**Net spin moment per atom and volume per atom of crystals that contain barium**

Using PBE in VASP 6.6.1, the net spin moment per atom and volume per atom were calculated for 7 crystals that contain barium, and the results are tabulated below. The mean atomic mass is not a calculated result but follows from the formula.

```
crystal            structure  net moment per atom (μB)  mean atomic mass (u)  volume per atom (Å³)
BaMnO3      cubic perovskite                     0.000                 48.05                  12.1
Ba3Ti2TaO9            P4/mmm                     0.035                 55.51                  13.6
Ba2CaIrO6              Fm-3m                     0.280                 60.30                  15.2
BaSrNi6                 P3m1                     0.244                 72.14                  17.8
BaEuAl8                 Cmmm                     0.690                 50.51                  22.5
Ba2MnGe3                Fddd                     0.636                 91.25                  28.0
Ba3MnP3                 Cmce                     0.571                 79.98                  30.3
```

- The net spin moment per atom of BaEuAl8 is the largest in the table, at 0.690 μB, and that of BaMnO3 the smallest, at 0.000 μB.
- The net spin moment per atom and the volume per atom broadly move together: crystals with a larger net spin moment per atom generally have a larger volume per atom.
- For BaEuAl8 and Ba3MnP3 the order is different: BaEuAl8 has the larger net spin moment per atom (0.690 μB versus 0.571 μB), while its volume per atom (22.5 Å³) is smaller than that of Ba3MnP3 (30.3 Å³).